Density of states near the Fermi level and Fermi velocity across elemental crystals

The table below lists 19 elemental crystals with their density of states near the Fermi level and Fermi velocity, all of them calculated with LDA in FLEUR MaX-R8.1. The crystal structures were relaxed beforehand with PBEsol, and these calculations start from those structures.

\begin{tabular}{lrr}
\hline
crystal & DOS within 0.2 eV of the Fermi level (states/eV per atom) & mean Fermi velocity (×10⁵ m/s) \\
\hline
Co (bcc) & 1.59 & 2.902 \\
Y (P6\_3/mmc) & 1.50 & 2.613 \\
Ti (bcc) & 2.12 & 3.128 \\
Ca (bcc) & 1.70 & 2.778 \\
Sn (I4\_1/amd) & 0.47 & 12.837 \\
Sn (Imma) & 0.47 & 12.656 \\
Nd (bcc) & 7.84 & 0.907 \\
Ru (bcc) & 1.88 & 3.843 \\
Hf (P6/mmm) & 0.84 & 3.582 \\
Ag (P6/mmm) & 0.26 & 12.961 \\
Hg (I4/mmm) & 0.24 & 11.556 \\
Mo (bcc) & 0.63 & 8.034 \\
Te (Cmmm) & 0.55 & 16.035 \\
Sb (hcp) & 0.67 & 11.049 \\
Nb (bcc) & 1.47 & 5.762 \\
Ta (bcc) & 1.33 & 6.106 \\
In (I4/mmm) & 0.44 & 15.038 \\
Ta (fcc) & 1.23 & 5.697 \\
W (hcp) & 1.01 & 5.312 \\
\hline
\end{tabular}

Looking across the table, a higher Fermi velocity tends to come with a lower density of states near the Fermi level. An exception is Te: its Fermi velocity is higher than that of Hg (16.035 ×10⁵ m/s against 11.556 ×10⁵ m/s), yet its density of states near the Fermi level is higher (0.55 states/eV per atom against 0.24 states/eV per atom). Te comes out with the highest Fermi velocity in the table, 16.035 ×10⁵ m/s, while Nd has the lowest, 0.907 ×10⁵ m/s.